## Crystals of three elements: net spin moment per atom and density

I ran PBEsol calculations in VASP for 17 crystals of three elements, and the table collects the resulting net spin moment per atom and density.

| crystal | structure | net moment per atom (μB) | density (g/cm³) |
|---|---|---|---|
| Mn3In2Co3 | P-4m2 | 1.73 | 8.739 |
| Fe3Ni3Pt2 | P4mm | 1.38 | 12.633 |
| MgTiPt2 | P4/mmm | 0.07 | 12.616 |
| KErH2 | P-3m1 | 0.65 | 4.364 |
| GaFe2Sb | Pmn2_1 | 0.91 | 8.564 |
| Cr3PtN | Pm-3m | 0.21 | 11.105 |
| MnBiO3 | R3 | 0.20 | 8.721 |
| Ru2ReSi | Heusler | 0.26 | 12.772 |
| MnWB8 | P2/m | 0.06 | 6.881 |
| MgCr2S4 | spinel | 0.86 | 3.336 |
| MnAg2N2 | P-3m1 | 0.48 | 8.614 |
| Co3Au3Sn2 | P-6m2 | 0.40 | 13.383 |
| GdB3O6 | C2/c | 0.70 | 4.886 |
| LaCrS3 | R-3c | 0.00 | 4.972 |
| Fe4CoPd | Pm | 2.06 | 9.101 |
| Cu3BiO4 | I-42m | 0.05 | 8.341 |
| Al8Co3Pt5 | Pmmm | 0.15 | 10.725 |

The net spin moment per atom does not say much about the density here. The two do not follow any clear pattern. The net spin moment per atom is largest for Fe4CoPd, with 2.06 μB, and smallest for LaCrS3, with 0.00 μB.